Listed below are 21 films with (11-20) faces that contain sulfur, each with its band gap and electron affinity as calculated with r2SCAN in VASP. Prior to the calculations, PBEsol was used to relax the crystal structures.

\begin{tabular}{lrrrr}
\hline
crystal & crystal structure & film & band gap (eV) & electron affinity (eV) \\
\hline
Mg5SeS4(11-20) & R3m & 6.0 Å & 3.475 & 2.748 \\
Pb5Se2S3(11-20) & R-3m & 4.2 Å & 1.970 & 3.018 \\
Mg3TeSeS(11-20) & P3m1 & 8.5 Å & 2.931 & 3.078 \\
Mg2Zn2SeS3(11-20) & P3m1 & 9.8 Å & 3.128 & 3.081 \\
CdPbSeS(11-20) & R3m & 8.0 Å & 1.889 & 3.262 \\
Pb5SeS4(11-20) & R-3m & 8.4 Å & 1.516 & 3.266 \\
Zn4TeS3(11-20) & P3m1 & 9.8 Å & 2.203 & 3.294 \\
SnPbSeS(11-20) & R3m & 8.4 Å & 1.144 & 3.461 \\
LiAlS2(11-20) & R3m & 11.3 Å & 2.666 & 3.564 \\
SnPbTeS(11-20) & R3m & 8.6 Å & 1.050 & 3.584 \\
Al2CS(11-20) & R3m & 6.9 Å & 1.397 & 3.589 \\
MgCdS2(11-20) & – & 8 Å, S at the surface & 2.936 & 3.632 \\
MgCdSeS(11-20) & – & 8 Å, Se at the surface & 2.550 & 3.712 \\
Sn2TeS(11-20) & R-3m & 8.5 Å & 0.798 & 3.814 \\
Zn2Hg2TeS3(11-20) & – & 8 Å, Te at the surface & 1.829 & 3.815 \\
Hg5Ge3Sn2S5(11-20) & – & 9 Å, Sn at the surface & 0.758 & 3.936 \\
GeSn2Te2S(11-20) & P3m1 & 8.4 Å & 0.775 & 3.951 \\
GeSnTeS(11-20) & R3m & 8.3 Å & 0.827 & 3.967 \\
CdHgTeS(11-20) & P3m1 & 8.7 Å & 1.592 & 3.974 \\
Ge3TeSeS(11-20) & P3m1 & 9.9 Å & 0.618 & 4.136 \\
AlTlSeS(11-20) & R3m & 7.3 Å & 1.509 & 4.220 \\
\hline
\end{tabular}

Crystals with a larger electron affinity mostly have a smaller band gap. An exception appears with MgCdS2(11-20) and CdPbSeS(11-20). Although MgCdS2(11-20) has the larger electron affinity (3.632 eV against 3.262 eV), its band gap of 2.936 eV is larger than the 1.889 eV of CdPbSeS(11-20). Across the table, the electron affinity is largest for AlTlSeS(11-20) (4.220 eV) and smallest for Mg5SeS4(11-20) (2.748 eV). LiAlS2(11-20) and SnPbTeS(11-20) have nearly the same electron affinity (3.564 eV and 3.584 eV) but clearly different band gaps (2.666 eV and 1.050 eV).